In this section we compare 8 tungsten vacancies. With MACE-MPA-0+D3(BJ) in MACE, we calculate their outward shift of the neighbours, defect formation energy and maximum shift of a host atom, which the table lists.

```
crystal,crystal structure,defect,mean outward shift of neighbours (Å),defect formation energy (eV),max. shift of a host atom (Å)
WSe2,P6_3/mmc,"W vacancy, −1.2% biaxial strain in the (0001) plane, cell of 23 atoms",-0.12,3.05,0.154
WMoTe2S2,P-6m2,"W vacancy, −0.75% biaxial strain in the (0001) plane, cell of 23 atoms",-0.02,3.92,0.122
WSi2,P6_222,"W vacancy, cell of 26 atoms",-0.06,2.84,0.134
WSeS,–,"W vacancy, sheet, cell of 35 atoms",-0.11,3.37,0.134
WTeS,P-6m2,"W vacancy (next to 6 Te), −1.2% biaxial strain in the (0001) plane, cell of 23 atoms",-0.10,0.82,0.223
W2Se3S,P3m1,"W vacancy (next to 3 S and 3 Se), cell of 23 atoms",-0.09,3.60,0.126
W3MoS8,Pmm2,"W vacancy (site 2 of 3), cell of 23 atoms",-0.08,4.78,0.105
WMoS4,R3m,"W vacancy, cell of 23 atoms",-0.08,4.80,0.086
```

The largest maximum shift of a host atom we find is that of the W vacancy in WTeS, 0.223 Å, and the smallest maximum shift of a host atom is that of the W vacancy in WMoS4, 0.086 Å. As a rule, the table shows a lower defect formation energy for crystals whose maximum shift of a host atom is larger. The W vacancy in WSe2 does not follow this trend. Its maximum shift of a host atom is larger than that of the W vacancy in WSi2 (0.154 Å against 0.134 Å), but its defect formation energy is higher (3.05 eV against 2.84 eV). The 3 crystals that contain molybdenum have a mean maximum shift of a host atom of 0.104 Å, while the others average 0.154 Å. All defects here are neutral. Their energies refer to atoms exchanged with the pure elements.